# Table of defect formation energy and gap between filled and empty levels for point defects in crystals that contain lead

This log entry collects the defect formation energy and gap between filled and empty levels of 9 point defects in crystals that contain lead, calculated at the PBEsol level in the unnamed code.

| crystal | crystal structure | defect | defect formation energy (eV) | gap between filled and empty levels (eV) |
|---|---|---|---|---|
| HfTiPb2O6 | P4mm | Ti vacancy, cell of 39 atoms | 12.38 | 0.20 |
| PbTiO3 | P4mm | Pb-on-Ti antisite, cell of 30 atoms | 7.72 | 1.73 |
| ScNbPb2O6 | Amm2 | Cu interstitial, cell of 31 atoms | 2.85 | 0.00 |
| Pb7Te5S2 | R-3m | Pb interstitial, cell of 43 atoms | 2.38 | 0.00 |
| Pb4TeSe3 | Pm-3m | Te vacancy, cell of 31 atoms | 1.59 | 0.00 |
| MgSn2Pb2Se5 | Imm2 | Sn vacancy (site 2 of 2), cell of 29 atoms | 1.01 | 0.00 |
| Pb3SeS2 | C2/m | Se-on-S antisite (site 3 of 3), cell of 36 atoms | 0.06 | 0.15 |
| Mg2SnPbSe4 | Pmm2 | Pb-on-Sn antisite, cell of 32 atoms | -0.21 | 0.72 |
| ZrTi2Pb3O9 | Cm | Zr-on-Pb antisite (5-fold site), cell of 30 atoms | -2.27 | 0.00 |

Of all entries, the Ti vacancy in HfTiPb2O6 comes out with the highest defect formation energy (12.38 eV) and the Zr-on-Pb antisite in ZrTi2Pb3O9 with the lowest defect formation energy (-2.27 eV). Plotted against each other, defect formation energy and gap between filled and empty levels scatter without a clear trend in this set. Averaged over the 3 crystals that contain titanium, the defect formation energy is 5.94 eV. The remaining crystals average 1.28 eV. For the defect energies, atoms are exchanged with the pure elements and the defects are neutral.